We calculated the surface energy and mean nearest-neighbour distance of 10 films that contain indium with SevenNet-l3i5, running SevenNet 0.13.0, and the values are set out in the table below.

<table>
<tr><th>crystal</th><th>crystal structure</th><th>film</th><th>surface energy (J/m²)</th><th>mean nearest-neighbour distance (Å)</th></tr>
<tr><td>AlInSbP(11-20)</td><td>R3m</td><td>4.2 Å</td><td>0.34</td><td>2.48</td></tr>
<tr><td>InTlP2(11-20)</td><td>R3m</td><td>8.5 Å</td><td>0.43</td><td>2.58</td></tr>
<tr><td>In2SbAs(11-20)</td><td>P3m1</td><td>4.5 Å</td><td>0.28</td><td>2.71</td></tr>
<tr><td>In4SeS5(100)</td><td>C2</td><td>19.5 Å</td><td>0.28</td><td>2.57</td></tr>
<tr><td>Cr2In(110)</td><td>I4/mmm</td><td>10.6 Å</td><td>1.60</td><td>2.48</td></tr>
<tr><td>GaInN2(010)</td><td>Cm</td><td>6.8 Å</td><td>1.23</td><td>1.96</td></tr>
<tr><td>In3AsP2(11-20)</td><td>P3m1</td><td>4.2 Å</td><td>0.44</td><td>2.55</td></tr>
<tr><td>GaIn2As3(11-20)</td><td>P3m1</td><td>4.2 Å</td><td>0.37</td><td>2.55</td></tr>
<tr><td>In2O3(0001)</td><td>R-3c</td><td>4.9 Å</td><td>1.04</td><td>2.05</td></tr>
<tr><td>InSb(110)</td><td>zinc blende</td><td>9.2 Å</td><td>0.27</td><td>2.86</td></tr>
</table>

The mean nearest-neighbour distance and the surface energy largely ran against each other: a larger mean nearest-neighbour distance usually came with a lower surface energy. One exception was InTlP2(11-20): its mean nearest-neighbour distance was larger than that of AlInSbP(11-20) (2.58 Å against 2.48 Å), yet its surface energy, 0.43 J/m², was higher than the 0.34 J/m² of AlInSbP(11-20).

The mean surface energy was 0.30 J/m² for the 3 crystals that contain antimony and 0.77 J/m² for the others. Of all the crystals listed, Cr2In(110) had the highest surface energy and InSb(110) the lowest.